SCAN+rVV10 calculations in VASP give the lattice parameter a, band gap and density shown below for 6 crystals of space group P-4m2 that contain antimony.

| crystal | a (Å) | band gap (eV) | density (g/cm³) |
|---|---|---|---|
| Al5GaSb6 | 4.3546 | 1.12 | 4.4 |
| NaIn3Sb2Te2 | 4.5747 | 0.29 | 5.0 |
| In3AgSb2Te2 | 4.5751 | 0.00 | 5.8 |
| In2BiSb | 4.6822 | 0.00 | 6.5 |
| KIn3Sb2Te2 | 4.5785 | 0.23 | 4.7 |
| LiIn3Sb2Te2 | 4.5655 | 0.38 | 5.3 |

The lattice parameter a spans from 4.3546 Å for Al5GaSb6 to 4.6822 Å for In2BiSb. A larger lattice parameter a mostly goes with a smaller band gap. An exception: KIn3Sb2Te2 has the larger lattice parameter a (4.5785 Å against 4.5751 Å for In3AgSb2Te2) but a larger band gap (0.23 eV against 0.00 eV).